Crystals that contain cobalt: densities of states near the Fermi level

Below are the densities of states near the Fermi level of 14 crystals that contain cobalt. We calculated them with r2SCAN, using the unnamed code. The structures were relaxed beforehand with PBE. One column is different: the mean atomic mass is taken from the formula, not from the calculations.

| crystal | mean atomic mass (u) | DOS within 0.2 eV of the Fermi level (states/eV per atom) |
|---|---|---|
| Eu3CoO4 (Pm-3m) | 72 | 1.20 |
| CoNiPt (P3m1) | 104 | 1.02 |
| Zn2Co6BN (P4/mmm) | 51 | 0.50 |
| Co2RuSi6 (Immm) | 43 | 0.42 |
| La2FeCoSi2 (P-4m2) | 75 | 0.50 |
| Co2NiRu3 (P4/mmm) | 80 | 1.09 |
| Co3PdSi3Ge (R3) | 55 | 0.43 |
| MnCoNiPd (Pmmm) | 70 | 0.52 |
| CoCu (WC type) | 61 | 0.53 |
| Co3Mo (P6_3/mmc) | 68 | 0.67 |
| Al2CoCu (P4/mmm) | 44 | 0.28 |
| Fe3Co (Cmmm) | 57 | 0.44 |
| TiCo (CsCl type) | 53 | 0.61 |
| CoNiPd2O4 (C2/m) | 49 | 0.35 |

Compare the density of states near the Fermi level with the mean atomic mass. In most cases the crystal whose density of states near the Fermi level is higher also has the higher mean atomic mass. TiCo and La2FeCoSi2 break the pattern. With 0.61 states/eV per atom against 0.50 states/eV per atom, TiCo has the higher density of states near the Fermi level. Its mean atomic mass of 53 u is lower than the 75 u of La2FeCoSi2. Of all the crystals here, Eu3CoO4 has the highest density of states near the Fermi level: 1.20 states/eV per atom. At the other end sits Al2CoCu, with 0.28 states/eV per atom.